Computed values for films with (110) faces: work function and density of states near the Fermi level

This table lists the work function and density of states near the Fermi level of 7 films with (110) faces. All values were calculated with AM05 in SIESTA. The structures used here were not relaxed with the same method. They had been relaxed with PBEsol first.

| crystal | crystal structure | film | work function (eV) | DOS within 0.2 eV of the Fermi level (states/eV per atom) |
|---|---|---|---|---|
| HfAlPd(110) | half-Heusler | 8.7 Å | 3.54 | 0.99 |
| TiVSi4(110) | F222 | 6.0 Å | 4.01 | 0.82 |
| V5S4(110) | I4/m | 18.8 Å | 3.45 | 0.78 |
| RuO2(110) | Pa-3 | 6.8 Å | 4.69 | 0.61 |
| ZrN(110) | rock salt | 8.1 Å | 2.18 | 0.48 |
| Zr2AsN(110) | – | 8 Å, As at the surface | 3.35 | 0.46 |
| LaB6(110) | Pm-3m | 11.7 Å | 4.81 | 0.21 |

In this table, knowing the work function of a crystal tells you little about its density of states near the Fermi level. The two are not clearly linked. For HfAlPd(110) the density of states near the Fermi level is 0.99 states/eV per atom. No crystal in the table goes above that. For LaB6(110) it is 0.21 states/eV per atom, and none goes below.